Calculated density of states near the Fermi level, Fermi velocity and bulk modulus of crystals of the Cu3Au type

Runs with PBEsol in GPAW give the density of states near the Fermi level, Fermi velocity and bulk modulus of 8 crystals of the Cu3Au type shown below.

| crystal | DOS within 0.2 eV of the Fermi level (states/eV per atom) | mean Fermi velocity (×10⁵ m/s) | bulk modulus (GPa) |
|---|---|---|---|
| Ni3Au | 1.680 | 2.21 | 221.62 |
| Co3Ir | 1.537 | 2.94 | 209.08 |
| CrAu3 | 0.487 | 4.76 | 168.92 |
| ZrIr3 | 0.673 | 5.24 | 298.91 |
| NbRh3 | 0.562 | 5.28 | 280.40 |
| GaAu3 | 0.365 | 9.26 | 158.83 |
| MgGa3 | 0.352 | 12.32 | 58.03 |
| LiGa3 | 0.347 | 12.35 | 55.75 |

The bulk modulus is highest for ZrIr3, at 298.91 GPa, and lowest for LiGa3, at 55.75 GPa. Sorting by density of states near the Fermi level roughly sorts by bulk modulus too: the higher the density of states near the Fermi level, the higher the bulk modulus, on the whole.

Compare Ni3Au with ZrIr3: the density of states near the Fermi level of Ni3Au is higher at 1.680 states/eV per atom (against 0.673 states/eV per atom), but its bulk modulus of 221.62 GPa is lower than the 298.91 GPa of ZrIr3. Averaged over the 3 crystals that contain gallium, the bulk modulus is 90.87 GPa. The others average 235.79 GPa.